Calculated mean nearest-neighbour distance, Fermi velocity and formation energy for crystals of space group Cmmm

The following table gives the mean nearest-neighbour distance, Fermi velocity and formation energy of 17 crystals of space group Cmmm. The values are results of LAK calculations carried out in VASP.

```
crystal  mean nearest-neighbour distance (Å)  mean Fermi velocity (×10⁵ m/s)  formation energy (eV/atom)
TaSi                                    2.60                           8.883                     -0.1550
TiVSi2                                  2.53                           3.581                     -0.3321
VMo                                     2.65                           4.797                     -0.0882
TaCo2Mo                                 2.68                           4.080                      0.2631
TiCo2Mo                                 2.63                           3.422                      0.1942
TiMo                                    2.71                           4.277                     -0.0413
NbSi                                    2.61                           8.045                     -0.2886
Ta3Ga                                   2.81                           4.373                     -0.1108
V3Ga                                    2.60                           3.222                     -0.1379
VAl                                     2.67                           3.959                     -0.3227
WSi                                     2.56                           8.637                      0.3362
TaW3                                    2.75                           6.958                     -0.0417
NbCo2Mo                                 2.68                           4.201                      0.2901
ZrSi                                    2.74                           5.043                     -0.4643
W2SiGe                                  2.56                           6.988                      0.4976
HfSi                                    2.71                           5.708                     -0.3350
TiTaSi2                                 2.59                           4.714                     -0.2886
```

Whether the Fermi velocity is high or low tells little about the mean nearest-neighbour distance of these crystals. The highest Fermi velocity belongs to TaSi (8.883 ×10⁵ m/s) and the lowest to V3Ga (3.222 ×10⁵ m/s). The 3 crystals that contain tungsten have a mean Fermi velocity of 7.528 ×10⁵ m/s, the remainder one of 4.879 ×10⁵ m/s.